Table of Young's modulus, formation energy and Poisson's ratio for a set of crystals that contain silver

This report covers 6 crystals that contain silver. Their Young's modulus, formation energy and Poisson's ratio were obtained from LDA calculations carried out in the unnamed code and are given in the following table.

```
crystal    structure  Young's modulus (GPa)  formation energy (eV/atom)  Poisson's ratio
ZnAg          P4/mmm                  68.92                       -0.07            0.413
LiAg          P4/mmm                  39.41                       -0.22            0.389
LiTa2AgO6        R32                 187.19                       -2.60            0.326
LiAg7          Fm-3m                 107.62                       -0.08            0.350
TlAg          P4/mmm                  12.24                        0.16            0.471
CdAg          P4/mmm                  64.41                       -0.08            0.404
```

Of the crystals in the table, TlAg has the highest formation energy, at 0.16 eV/atom, and LiTa2AgO6 the lowest, at -2.60 eV/atom. In general, the higher the formation energy, the higher the Poisson's ratio, with some exceptions. LiAg7 and LiAg form an exception: the higher formation energy belongs to LiAg7 (-0.08 eV/atom, compared with -0.22 eV/atom), whereas its Poisson's ratio (0.350) is lower than that of LiAg (0.389). The 3 crystals that contain lithium have a mean formation energy of -0.97 eV/atom, compared with 0.00 eV/atom for the others.